This record gives calculated volume per atom and Young's modulus for 10 crystals that contain antimony. The calculations were run in the unnamed code with PBEsol.

| crystal | structure | volume per atom (Å³) | Young's modulus (GPa) |
|---|---|---|---|
| MgSn2Sb2 | R-3m | 27.67 | 62.1 |
| Al2GaInSb4 | P3m1 | 30.31 | 65.4 |
| Al2InSbAs2 | P3m1 | 26.48 | 73.0 |
| Al3Ga2InSb4P2 | C2 | 26.57 | 81.5 |
| Al2Ga2SbAs2P | Cm | 23.55 | 98.3 |
| AlGa3SbAs2P | Pm | 23.39 | 101.4 |
| PaSb2 | P4/nmm | 26.31 | 117.0 |
| Sc4Pd3PtSb4 | P-43m | 20.81 | 137.5 |
| Hf2InPt2Sb | I-42d | 20.97 | 173.0 |
| B3Sb2As | P3m1 | 16.36 | 227.3 |

Crystals with a higher Young's modulus generally had a smaller volume per atom. Al2GaInSb4 and MgSn2Sb2 went against this trend. Al2GaInSb4 had the higher Young's modulus of the two (65.4 GPa against 62.1 GPa), yet its volume per atom was larger: 30.31 Å³ against 27.67 Å³. Averaged over the 5 crystals that contain aluminium, the volume per atom was 26.06 Å³. For the rest it was 22.42 Å³.

Calculations of this kind did not show whether all of these crystals could be synthesised, and some were known only as hypothetical structures.